The densities of crystals that contain titanium

The following table contains the densities of 12 crystals that contain titanium. These values were obtained by calculation with PBE, run in the unnamed code. No calculation was needed for the mean atomic mass, which was derived from the formula of each crystal.

```
crystal	structure	density (g/cm³)	mean atomic mass (u)
SrTi2PbO6	Pmm2	5.8	48.65
TiO2	P3_121	2.2	26.62
TiNiO3	R-3	5.0	30.91
HfTiSi4	Amm2	6.1	56.45
TiPtSi2	Pmc2_1	8.3	74.78
Ba2HfTiO6	Pmm2	7.0	59.70
SrTiN2	P-6m2	4.2	40.88
TiVZn6	P4/mmm	7.0	61.39
Ti2HgO2	P4mm	6.1	65.66
Ti3VSi2Ge2	Pmmm	5.5	49.50
Ti3InN4	Pm-3m	6.2	39.31
Sr2TiNbO6	I4/m	5.4	41.20
```

The table showed a tendency for the mean atomic mass to be higher in crystals where the density was higher. This tendency did not hold for Ti3InN4 and Ti3VSi2Ge2. Although Ti3InN4 had the higher density (6.2 g/cm³ against 5.5 g/cm³), its mean atomic mass of 39.31 u was lower than the 49.50 u of Ti3VSi2Ge2. Although the atoms of Ti3VSi2Ge2 were heavier on average, Ti3VSi2Ge2 was less dense than Ti3InN4. This was because each atom occupied more volume, 15.06 Å³ compared with 10.52 Å³. Although their density was almost identical, 6.1 g/cm³ for Ti2HgO2 and 6.2 g/cm³ for Ti3InN4, the two differed clearly in mean atomic mass, with 65.66 u against 39.31 u.